### Calculated band gap and effective hole mass of crystals of three elements

For 6 crystals of three elements we list here the band gap and effective hole mass, which were obtained from calculations with mBJ, carried out in VASP 6.6.1. It should be said that the structures were not relaxed in these calculations but had been relaxed beforehand with PBEsol. Unlike the other columns, the mean atomic mass requires no calculation of this kind, since it is fixed by the formula alone.

```
crystal          band gap (eV)  hole mass (mₑ)  mean atomic mass (u)
Li8ZrO6 (R-3)            6.139             1.9                  16.2
YAl5N6 (P2/m)            2.872             0.6                  25.7
Mg2Zn3O5 (Imm2)          3.209             1.5                  32.5
TaAlO4 (I4_1md)          4.194             2.0                  45.3
MgCdTe2 (P-4m2)          2.506             0.4                  98.0
Pt4Se3S5 (Cm)            1.365             0.9                  98.1
```

Of the crystals listed, TaAlO4 has the largest effective hole mass, 2.0 mₑ, and MgCdTe2 the smallest, at 0.4 mₑ. Comparing the band gap with the effective hole mass, one finds that the two mostly rise together, a larger band gap going with a larger effective hole mass in most of the table. Compare Li8ZrO6 and TaAlO4. Although the band gap of Li8ZrO6 is larger (6.139 eV against 4.194 eV), its effective hole mass (1.9 mₑ) is smaller than the 2.0 mₑ of TaAlO4. Averaged over the 3 crystals that contain oxygen, the effective hole mass comes to 1.8 mₑ, compared with 0.6 mₑ for the remainder.